## Computed minimum direct gaps across a set of crystals that contain barium

Using GPAW 26.7.0, the minimum direct gaps of the 14 crystals that contain barium collected in this table were computed with r2SCAN. Mean atomic masses were obtained from the formulas and are not outputs of the calculations. From calculations of this kind alone, it is not clear that all of these crystals can be made, and some exist only on paper.

```json
[
  {"crystal": "Ba2TiSi2O8 (P4bm)", "minimum direct gap (eV)": 4.5, "mean atomic mass (u)": 39.0},
  {"crystal": "BaZnF4 (Cmc2_1)", "minimum direct gap (eV)": 5.4, "mean atomic mass (u)": 46.5},
  {"crystal": "BaSrZr2O6 (Amm2)", "minimum direct gap (eV)": 4.1, "mean atomic mass (u)": 50.3},
  {"crystal": "BaGeO3 (P2_12_12_1)", "minimum direct gap (eV)": 4.5, "mean atomic mass (u)": 51.6},
  {"crystal": "KBaHfNbO6 (F-43m)", "minimum direct gap (eV)": 2.9, "mean atomic mass (u)": 54.4},
  {"crystal": "Ba4SrSn5O15 (P4/mmm)", "minimum direct gap (eV)": 2.2, "mean atomic mass (u)": 58.8},
  {"crystal": "Ba2ZrO4 (I4/mmm)", "minimum direct gap (eV)": 3.8, "mean atomic mass (u)": 61.4},
  {"crystal": "Ba4Sn5PbO15 (P4/mmm)", "minimum direct gap (eV)": 2.2, "mean atomic mass (u)": 63.6},
  {"crystal": "Ba2YTaO6 (P4/mmm)", "minimum direct gap (eV)": 1.0, "mean atomic mass (u)": 64.1},
  {"crystal": "Ba2Ta2O7 (Imma)", "minimum direct gap (eV)": 3.6, "mean atomic mass (u)": 68.1},
  {"crystal": "Ba2CdO3 (Pnma)", "minimum direct gap (eV)": 2.6, "mean atomic mass (u)": 72.5},
  {"crystal": "BaBiO3 (P2_1/c)", "minimum direct gap (eV)": 1.3, "mean atomic mass (u)": 78.9},
  {"crystal": "BaHgGeSe4 (Ama2)", "minimum direct gap (eV)": 1.7, "mean atomic mass (u)": 103.8},
  {"crystal": "Ba3Sn2 (P4_32_12)", "minimum direct gap (eV)": 0.8, "mean atomic mass (u)": 129.9}
]
```

At the upper end of the range of minimum direct gap lies BaZnF4 with 5.4 eV, and at the lower end Ba3Sn2 with 0.8 eV. Moving to entries with a larger minimum direct gap, one usually finds that the mean atomic mass is lower. One deviation concerns Ba2Ta2O7 and Ba4SrSn5O15, where the minimum direct gap is larger for Ba2Ta2O7 (3.6 eV, compared with 2.2 eV for Ba4SrSn5O15) but the mean atomic mass of Ba2Ta2O7 (68.1 u) is higher than that of Ba4SrSn5O15 (58.8 u). Another exception concerns Ba2ZrO4 and KBaHfNbO6: Ba2ZrO4 has the larger minimum direct gap of the two (3.8 eV versus 2.9 eV), yet its mean atomic mass (61.4 u) is higher than that of KBaHfNbO6 (54.4 u). Averaged over the 3 entries that contain tin, the minimum direct gap is 1.7 eV, whereas the remaining crystals average 3.2 eV.